# Results for films with (100) faces that contain arsenic: minimum direct gap, mean nearest-neighbour distance, surface energy and electron affinity

This table collects our PBE results for the minimum direct gap, mean nearest-neighbour distance, surface energy and electron affinity of 13 films with (100) faces that contain arsenic. We run all calculations in the unnamed code.

```
crystal	crystal structure	film	minimum direct gap (eV)	mean nearest-neighbour distance (Å)	surface energy (J/m²)	electron affinity (eV)
In2SbAs(100)	P-4m2	15.9 Å	0.22	2.7452	0.384	4.34
CuAsS(100)	Pnma	5.7 Å	0.18	2.2426	0.331	4.29
GaIn2As2N(100)	Imm2	5.9 Å	0.80	2.2153	0.408	4.20
In5AsN4(100)	Imm2	7.3 Å	0.65	2.1856	0.815	4.51
GaIn4As5(100)	Imm2	6.5 Å	0.71	2.5971	0.493	4.39
Sr4As2O(100)	I4/mmm	9.7 Å	0.50	2.7468	0.638	2.12
BAsO4(100)	I-4	6.9 Å	3.33	1.5002	1.556	3.69
GaAlAs2(100)	Pmn2_1	10.1 Å	0.85	2.4653	0.643	4.28
Al3AsN2(100)	Imm2	6.6 Å	1.99	1.9466	0.900	3.52
Ga2InAs3(100)	Imm2	10.2 Å	0.79	2.5073	0.502	4.10
Ga6Sb2AsP3(100)	C2	18.4 Å	0.67	2.4466	0.485	4.15
AlIn2As2N(100)	Imm2	7.7 Å	0.15	2.2899	0.266	4.63
Ga3As2P(100)	Imm2	6.0 Å	0.89	2.4088	0.657	4.74
```

BAsO4(100) has the largest minimum direct gap in the table, 3.33 eV, and AlIn2As2N(100) has the smallest minimum direct gap, 0.15 eV. Crystals with a larger minimum direct gap mostly have a higher surface energy as well. GaIn2As2N(100) and In5AsN4(100) go against this tendency: GaIn2As2N(100) has the larger minimum direct gap (0.80 eV against 0.65 eV), yet its surface energy is lower, 0.408 J/m² against 0.815 J/m².